## Crystals of two elements: density and volume per atom

For 16 crystals of two elements I computed the density and volume per atom using PBE as implemented in VASP. The values are collected below. The column with mean atomic mass is taken from the formula, not from any calculation.

```
crystal  structure  mean atomic mass (u)  density (g/cm³)  volume per atom (Å³)
NiN2        I4/mmm                    29             5.69                   8.4
ZrS      rock salt                    62             5.73                  17.9
SnH2      I4_1/amd                    40             4.70                  14.2
CuH2          P4bm                    22             3.82                   9.5
LiY      CsCl type                    48             3.10                  25.7
Be2S3           C2                    23             2.37                  16.0
TiGe4        P-43m                    68             5.12                  21.9
Ga3Mo       I4/mmm                    76             8.19                  15.5
Si2N          Immm                    23             2.08                  18.7
Dy2H        P4/mmm                   109             8.39                  21.5
In6O         P-62m                   101             6.49                  25.8
K2As3        P-3m1                    61             3.21                  31.4
BeTe2     I4_1/amd                    88             6.37                  22.9
Ga3C     ReO3 type                    55             4.36                  21.0
Tl3H2         R-3m                   123             9.27                  22.0
AlC      rock salt                    19             3.33                   9.7
```

The density ranges from 2.08 g/cm³ for Si2N to 9.27 g/cm³ for Tl3H2. Where the density is higher, the mean atomic mass tends to be higher too, with some exceptions. Compare NiN2 with K2As3: the first has the higher density (5.69 g/cm³ against 3.21 g/cm³) and still the lower mean atomic mass (29 u against 61 u). K2As3 is less dense than NiN2 despite its heavier atoms, because each atom occupies more volume (31.4 Å³ against 8.4 Å³).